### Mean nearest-neighbour distance and minimum optical phonon frequency of crystals of two elements

The table below lists the mean nearest-neighbour distance and minimum optical phonon frequency of 14 crystals of two elements, all calculated with r2SCAN+D3(BJ)-ATM in the unnamed code.

```
crystal	mean nearest-neighbour distance (Å)	min. optical phonon at Γ (cm⁻¹)
GaSe (P6_3mc)	2.44	12
TaS2 (P6_3/mmc)	2.47	19
WS2 (P6_3/mmc)	2.41	24
InAs (wurtzite)	2.63	41
GaSe (R3m)	2.44	59
K2S3 (Cmc2_1)	2.51	63
ZnS (wurtzite)	2.32	71
ZnO (wurtzite)	1.97	91
MgS (wurtzite)	2.44	92
HfO2 (P2_1/c)	2.07	116
Nb2O5 (C2/m)	1.85	124
GeO2 (I-42d)	1.74	153
GeO2 (rutile)	1.88	165
GeO2 (Pbcn)	1.86	201
```

The mean nearest-neighbour distance ranges from 1.74 Å for GeO2 (I-42d) up to 2.63 Å for InAs. The mean nearest-neighbour distance and the minimum optical phonon frequency tend to move in opposite directions in this table, although not without exception. Compare InAs with GaSe (P6_3mc). Although InAs has the larger mean nearest-neighbour distance of the two (2.63 Å and 2.44 Å), its minimum optical phonon frequency of 41 cm⁻¹ is higher than the 12 cm⁻¹ of GaSe (P6_3mc). Compare Nb2O5 with GeO2 (Pbcn). Their mean nearest-neighbour distance is almost identical, at 1.85 Å and 1.86 Å, yet the minimum optical phonon frequency is 124 cm⁻¹ for Nb2O5 and 201 cm⁻¹ for GeO2 (Pbcn).